Here are net spin moments per atom for 11 crystals of space group P4/mmm. None of these are measured. They were calculated with PBEsol in FLEUR MaX-R8.1. The structures used here come from an earlier relaxation with PBE. Unlike the other columns, the mean atomic mass is not computed. The formula gives it.

<table>
<tr><th>crystal</th><th>mean atomic mass (u)</th><th>net moment per atom (μB)</th></tr>
<tr><td>TiCrN2</td><td>31.97</td><td>0.62</td></tr>
<tr><td>TiAlCo2</td><td>48.18</td><td>0.19</td></tr>
<tr><td>Mn2GaFeC</td><td>49.49</td><td>0.73</td></tr>
<tr><td>AlFeCo2</td><td>50.17</td><td>1.27</td></tr>
<tr><td>MnFe2Ni9</td><td>57.91</td><td>1.20</td></tr>
<tr><td>V3Zn8Ag</td><td>65.31</td><td>0.08</td></tr>
<tr><td>DyBi2BrO4</td><td>90.55</td><td>0.63</td></tr>
<tr><td>V3Cd8Pd</td><td>96.54</td><td>0.71</td></tr>
<tr><td>TiTaAg2</td><td>111.14</td><td>0.00</td></tr>
<tr><td>CoIr</td><td>125.58</td><td>0.53</td></tr>
<tr><td>FeCuPt2</td><td>127.39</td><td>1.02</td></tr>
</table>

The net spin moment per atom ranges from 0.00 μB for TiTaAg2 to 1.27 μB for AlFeCo2. In this table, net spin moment per atom and mean atomic mass show no clear relation. The mean net spin moment per atom is 1.05 μB for the 4 crystals that contain iron, and 0.39 μB for the others. Compare TiCrN2 and DyBi2BrO4. The net spin moment per atom is almost equal (0.62 μB, 0.63 μB). The mean atomic mass is not (31.97 u, 90.55 u).